This table holds minimum direct gap and volume per atom for 13 crystals that contain aluminium, all calculated in VASP at the HSE06 level.

| crystal | minimum direct gap (eV) | volume per atom (Å³) |
|---|---|---|
| AlCuO2 (R-3m) | 4.02 | 9.98 |
| AlSiCN (P3m1) | 5.43 | 10.33 |
| Sc3AlN4 (Cmmm) | 1.31 | 10.64 |
| Al4C3 (R-3m) | 2.94 | 11.41 |
| Sc3Al4GaN8 (Cm) | 4.51 | 11.88 |
| AlCuSe2 (I-42d) | 2.30 | 21.89 |
| AlInP2 (I-42d) | 2.37 | 22.84 |
| AlAgSe2 (R-3m) | 2.24 | 23.25 |
| AlGaSe2 (I4/mcm) | 0.69 | 23.70 |
| LaAlSe3 (R-3c) | 1.31 | 23.70 |
| Al2InAs3 (I-4m2) | 1.88 | 24.56 |
| Al8Ga2Sb5AsP4 (C2) | 1.41 | 24.78 |
| AlAgTe2 (P3m1) | 1.16 | 26.86 |

Of all entries, AlSiCN shows the largest minimum direct gap (5.43 eV) and AlGaSe2 the smallest (0.69 eV). The table shows volume per atom falling as minimum direct gap rises. Crystals with a larger minimum direct gap mostly have a smaller volume per atom. An exception: AlInP2 has a larger minimum direct gap than Sc3AlN4 (2.37 eV, 1.31 eV), while its volume per atom of 22.84 Å³ is larger than the 10.64 Å³ of Sc3AlN4. Mean minimum direct gap: 3.75 eV for the 3 crystals that contain nitrogen, 2.03 eV for the rest.